For 18 crystals of four elements, we calculated the shear modulus and Debye temperature with PET-OMat-S as implemented in UPET 0.3.1. The mean atomic mass follows from the formula alone and does not come from the calculations.

| crystal | structure | shear modulus (GPa) | elastic Debye temperature (K) | mean atomic mass (u) |
|---|---|---|---|---|
| Sc4Al2InN7 | R3m | 120.37 | 741 | 31.9 |
| Ti4MoCN4 | R3m | 145.25 | 761 | 35.5 |
| Zr2NbMoB8 | Pmmm | 199.71 | 851 | 38.1 |
| Ti2AlMoC2 | P6_3mc | 126.51 | 688 | 40.4 |
| Mg3TeSeS | Imm2 | 15.56 | 247 | 51.9 |
| YScIn2N4 | Fmmm | 90.89 | 519 | 52.4 |
| MnFeCoNi | P4mm | 98.86 | 493 | 57.1 |
| ZrHfTiN3 | C2/m | 134.93 | 576 | 59.9 |
| CeFeCoP2 | I-4m2 | 55.57 | 379 | 63.4 |
| Ta3NbV2N6 | P-6 | 152.72 | 572 | 68.5 |
| Al3Ga3Sb2As4 | Cm | 35.13 | 313 | 69.4 |
| CrCoPt2O4 | P-1 | 93.67 | 443 | 70.6 |
| Y2MgNiAg | Cmmm | 21.22 | 234 | 73.7 |
| Li2La2Si2Pb | Cmc2_1 | 33.63 | 282 | 79.3 |
| HfTa2NbC4 | C2/m | 181.69 | 563 | 85.2 |
| MnGaPtRu | F-43m | 78.99 | 349 | 105.2 |
| YMgInAu | F-43m | 18.27 | 181 | 106.3 |
| Co2Pt2SiSn3 | Pm | 45.49 | 267 | 111.5 |

Across the table, the Debye temperature spans from 181 K for YMgInAu up to 851 K for Zr2NbMoB8. There is a tendency for the shear modulus to be higher where the Debye temperature is higher. Sc4Al2InN7 and HfTa2NbC4 run against this tendency. Sc4Al2InN7 has the higher Debye temperature of the two (741 K against 563 K), yet its shear modulus is lower (120.37 GPa against 181.69 GPa). Ti2AlMoC2 and Ta3NbV2N6 likewise run against the tendency. With 688 K, Ti2AlMoC2 has a higher Debye temperature than Ta3NbV2N6, which has 572 K. Nevertheless, the shear modulus of Ti2AlMoC2 is lower: 126.51 GPa versus 152.72 GPa. Averaged over the 3 crystals that contain molybdenum, the Debye temperature is 767 K, against 411 K for the rest.